Calculations with LDA in Quantum ESPRESSO gave the net spin moment per atom and formation energy shown here. The table contains 6 crystals that contain oxygen.

```
crystal           structure  net moment per atom (μB)  formation energy (eV/atom)
TaNbV2O8               C2/m                      0.30                       -2.87
V4CdHgO8              F-43m                      0.54                       -2.02
LaFeO3     cubic perovskite                      0.51                       -2.78
BaRu2PbO6              Imm2                      0.22                       -1.70
HfTiNbO6               P3m1                      0.11                       -3.30
Hf2TiVO8               Pmmm                      0.08                       -3.41
```

A larger net spin moment per atom tends to go with a higher formation energy. The rule does not hold for every pair. LaFeO3 and BaRu2PbO6 form an exception. The net spin moment per atom of LaFeO3 is 0.51 μB, against 0.22 μB for BaRu2PbO6. The formation energy of LaFeO3 is -2.78 eV/atom, which is lower than the -1.70 eV/atom of BaRu2PbO6. The highest formation energy in the table belongs to BaRu2PbO6, at -1.70 eV/atom. The lowest belongs to Hf2TiVO8, at -3.41 eV/atom.